## Calculated defect formation energy and gap between filled and empty levels of point defects in crystals that contain zinc

Given below: defect formation energy and gap between filled and empty levels of 10 point defects in crystals that contain zinc. All values were calculated with PBEsol, using Quantum ESPRESSO.

| crystal | crystal structure | defect | defect formation energy (eV) | gap between filled and empty levels (eV) |
|---|---|---|---|---|
| ZnCdSn2O6 | R3 | Zn vacancy, cell of 39 atoms | 6.176 | 0.00 |
| MgZnO2 | C2 | O vacancy (next to 2 Mg and 2 Zn), cell of 35 atoms | 4.815 | 1.65 |
| MgZn4CdO6 | P2/m | O vacancy (site 3 of 4), cell of 23 atoms | 4.160 | 0.32 |
| Zn2PBr | R3m | P-on-Br antisite, cell of 28 atoms | 1.145 | 0.00 |
| ZnHgTeSe | R3m | Te interstitial, cell of 29 atoms | 1.865 | 0.42 |
| ZrZnO3 | R3c | Zr-on-Zn antisite, cell of 40 atoms | −1.293 | 0.07 |
| ZnSiN2 | R-3m | Si-on-Zn antisite, cell of 28 atoms | 2.176 | 0.75 |
| Mg2Zn2SeS3 | P3m1 | Se-on-S antisite (next to 3 Mg and 1 Zn), cell of 32 atoms | 0.531 | 1.90 |
| Zn2Al3GaO8 | Cm | Zn vacancy (site 1 of 2), cell of 27 atoms | 5.769 | 0.00 |
| MgZnCdO3 | Imm2 | H interstitial, cell of 31 atoms | 0.246 | 0.00 |

In this table, defect formation energy and gap between filled and empty levels show no clear relation. Of the crystals, 4 contain magnesium. Their mean gap between filled and empty levels is 0.97 eV, against 0.21 eV for the others.

Each defect is neutral, and any atom added or removed is exchanged with its pure element.